## Table of maximum atomic spin moment and maximum gap near the Fermi level for point defects in crystals that contain oxygen

The table lists the calculated maximum atomic spin moment and maximum gap near the Fermi level of 13 point defects in crystals that contain oxygen. All values were obtained with PBEsol in GPAW 26.7.0. Before these calculations, all structures had been relaxed with r2SCAN.

| crystal | crystal structure | defect | max. spin moment of an atom (μB) | max. gap near the Fermi level (eV) |
|---|---|---|---|---|
| Zr2HfTiO8 | I-42m | Zr vacancy, cell of 23 atoms | 0.417 | 2.753 |
| Y2TaNbO8 | C2 | 6.25% P | 0.261 | 1.280 |
| NaMgBO3 | C2/c | 25% Ge | 0.147 | 2.665 |
| ZrHfTi2O8 | Pm | N-doped, cell of 24 atoms | 0.278 | 1.813 |
| MnH4Cl2O2 | C2/m | Se-doped, cell of 36 atoms | 4.395 | 0.792 |
| ZrHf3O8 | P-4m2 | 16.7% Ta | 0.637 | 3.805 |
| In2Si2O7 | C2/m | As-doped, cell of 44 atoms | 0.282 | 0.584 |
| SiO2 | I-42d | N-doped, cell of 24 atoms | 0.292 | 5.029 |
| SnSiO4 | Cmmm | 12.5% N | 0.322 | 0.639 |
| ZnSiO3 | R-3 | Au-doped, cell of 40 atoms | 0.494 | 1.813 |
| MgSiO3 | Cmcm | 25% Bi | 0.280 | 3.354 |
| AlGa3O6 | R3 | Zn-doped, cell of 40 atoms | 0.107 | 3.239 |
| MgWO4 | P2/c | Nb-doped, cell of 24 atoms | 0.229 | 2.939 |

The maximum atomic spin moment and the maximum gap near the Fermi level appear unrelated in these data. Of all entries, Se-doped MnH4Cl2O2 has the largest maximum atomic spin moment (4.395 μB) and Zn-doped AlGa3O6 the smallest maximum atomic spin moment (0.107 μB). As-doped In2Si2O7 and MgSiO3 with 25% Bi have nearly the same maximum atomic spin moment (0.282 μB and 0.280 μB) but clearly different maximum gaps near the Fermi level (0.584 eV and 3.354 eV).